# Table of density of states near the Fermi level, density and mean nearest-neighbour distance for crystals that contain iridium

This table holds 7 crystals that contain iridium. Its columns give the density of states near the Fermi level, density and mean nearest-neighbour distance. All values came from PBE calculations in VASP 6.6.1.

| crystal | structure | DOS within 0.2 eV of the Fermi level (states/eV per atom) | density (g/cm³) | mean nearest-neighbour distance (Å) |
|---|---|---|---|---|
| PdIr | R-3m | 1.31 | 16.70 | 2.7170 |
| Pd3IrSi4 | Pm | 0.23 | 8.69 | 2.4326 |
| PdIrGe | P-62m | 0.65 | 13.30 | 2.5100 |
| Ir4Si3Ge | Pm | 0.50 | 12.94 | 2.4378 |
| CoIr | Pm | 1.35 | 16.13 | 2.5502 |
| IrRu3 | Imm2 | 0.84 | 14.76 | 2.6686 |
| CaIrO3 | I4/mcm | 0.50 | 7.73 | 2.0761 |

PdIr had the largest mean nearest-neighbour distance in the table, 2.7170 Å. CaIrO3 had the smallest, 2.0761 Å. Mean nearest-neighbour distance and density tended to rise together. A larger mean nearest-neighbour distance usually came with a higher density. IrRu3 went against this. Its mean nearest-neighbour distance was larger than that of CoIr (2.6686 Å against 2.5502 Å). Yet its density was lower: 14.76 g/cm³ against 16.13 g/cm³. The mean nearest-neighbour distance was almost equal for Pd3IrSi4 (2.4326 Å) and Ir4Si3Ge (2.4378 Å). The density was not: 8.69 g/cm³ and 12.94 g/cm³.